**Computed values of density and volume per atom for crystals that contain germanium**

Using PW91 in Quantum ESPRESSO 7.5, the density and volume per atom were calculated for 8 crystals that contain germanium, and these values make up the table below.

<table>
<tr><th>crystal</th><th>structure</th><th>density (g/cm³)</th><th>volume per atom (Å³)</th></tr>
<tr><td>CaLi2GeO4</td><td>I-42m</td><td>3.526</td><td>11.2</td></tr>
<tr><td>SrAl2Ge2</td><td>P-3m1</td><td>4.053</td><td>23.5</td></tr>
<tr><td>GeO2</td><td>P4_2/mnm</td><td>5.950</td><td>9.7</td></tr>
<tr><td>GeTe</td><td>rock salt</td><td>6.114</td><td>27.2</td></tr>
<tr><td>Mo2Si3Ge</td><td>Amm2</td><td>6.862</td><td>14.1</td></tr>
<tr><td>CoGe</td><td>P2_13</td><td>8.815</td><td>12.4</td></tr>
<tr><td>Ru6SiGe2</td><td>P-6</td><td>10.046</td><td>14.3</td></tr>
<tr><td>PtGe</td><td>P2_13</td><td>13.196</td><td>16.8</td></tr>
</table>

At 27.2 Å³, the volume per atom of GeTe is the largest in the table, whereas GeO2 has the smallest volume per atom, with 9.7 Å³. The volume per atom does not follow the density in any obvious pattern across this set of crystals. To obtain the density, the mean atomic mass is divided by the volume per atom, and when these are in u and Å³ respectively, the result is multiplied by 1.6605 to express it in g/cm³.